## Crystals that contain tin: basal-plane Drude plasma energy, mean nearest-neighbour distance and basal-plane phonon-limited resistivity at 300 K

Listed here are basal-plane Drude plasma energy, mean nearest-neighbour distance and basal-plane phonon-limited resistivity at 300 K for 19 crystals that contain tin. They were obtained from calculations with the unnamed code at the PBEsol level.

```
crystal     structure  basal-plane Drude plasma energy (eV)  mean nearest-neighbour distance (Å)  basal-plane phonon-limited resistivity at 300 K (μΩ cm)
SnP              I4mm                                 8.764                               2.6122                                                      5.6
SnAs             I4mm                                 8.553                               2.7036                                                      7.0
Cu2Sn          P4/nmm                                 8.381                               2.5556                                                      5.7
CuAgSn2         P-3m1                                 8.038                               2.6693                                                      7.0
PdPtSn2         P-3m1                                 7.932                               2.7281                                                      6.9
InCuAuSn         P3m1                                 7.772                               2.6665                                                      6.8
InNiAuSn         P3m1                                 7.715                               2.6118                                                      6.5
AuSn        NiAs type                                 7.612                               2.8157                                                      9.9
AuRhSn2         P-3m1                                 7.510                               2.6984                                                      9.3
InAu2SnSb        P3m1                                 7.400                               2.7996                                                     24.1
CuPdSnSb         P3m1                                 7.390                               2.6600                                                      9.5
NiAuSn2         P-3m1                                 6.974                               2.6235                                                      8.6
AgPdSnSb         P3m1                                 6.816                               2.7350                                                     12.2
AuPdSn4        P4/mmm                                 6.686                               2.8183                                                     15.8
AgAuPd2Sn2      P-3m1                                 6.567                               2.7308                                                     19.4
In2Au2SnSb      P-4m2                                 5.989                               2.8658                                                     20.5
BaCuSn3          I4mm                                 5.443                               2.8187                                                     12.3
CoSn2          I4/mcm                                 4.888                               2.7012                                                     11.0
Ni3Sn          I4/mmm                                 4.333                               2.5777                                                      9.5
```

Crystals with a higher basal-plane phonon-limited resistivity at 300 K tend to have a lower basal-plane Drude plasma energy, though not in every case. The tendency does not hold for InAu2SnSb compared with Ni3Sn. With a higher basal-plane phonon-limited resistivity at 300 K (24.1 μΩ cm, against 9.5 μΩ cm for Ni3Sn), InAu2SnSb has a higher basal-plane Drude plasma energy, 7.400 eV against 4.333 eV. The highest basal-plane Drude plasma energy in the table belongs to SnP (8.764 eV), the lowest to Ni3Sn (4.333 eV).